For 17 crystals of two elements I ran PBEsol calculations in GPAW 26.7.0. The table gives the resulting Poisson's ratio, onset of strong absorption, longitudinal speed of sound and transverse speed of sound.

```
crystal	structure	Poisson's ratio	onset of absorption above 10 per μm (eV)	longitudinal speed of sound (km/s)	transverse speed of sound (km/s)
SiO2	P3_221	0.08	7.43	5.7	3.9
BP	zinc blende	0.14	3.48	11.4	7.4
BAs	zinc blende	0.15	3.35	7.7	5.0
SiC	zinc blende	0.17	4.57	12.1	7.6
Mg2Si	antifluorite	0.18	1.94	7.7	4.8
MgO	rock salt	0.19	5.39	9.6	5.9
MoSi2	P6_222	0.21	1.23	8.2	5.0
FeSi	P2_13	0.24	0.25	8.2	4.8
AlN	wurtzite	0.26	5.49	10.5	6.0
GaAs	wurtzite	0.26	1.95	4.9	2.8
PbSe	rock salt	0.27	1.18	3.3	1.9
CaF2	fluorite	0.29	8.38	6.6	3.6
ZnS	P6_3mc	0.31	3.60	5.5	2.9
Ta2O5	C2/m	0.34	3.80	4.1	2.1
MgSe	zinc blende	0.36	3.81	4.5	2.1
TiO2	I4_1/amd	0.36	3.06	8.3	3.9
Y2Se3	P-3m1	0.39	2.16	3.9	1.7
```

CaF2 has the highest onset of strong absorption in the table, 8.38 eV. FeSi has the lowest, 0.25 eV. In this table the transverse speed of sound does not follow the onset of strong absorption in any clear way.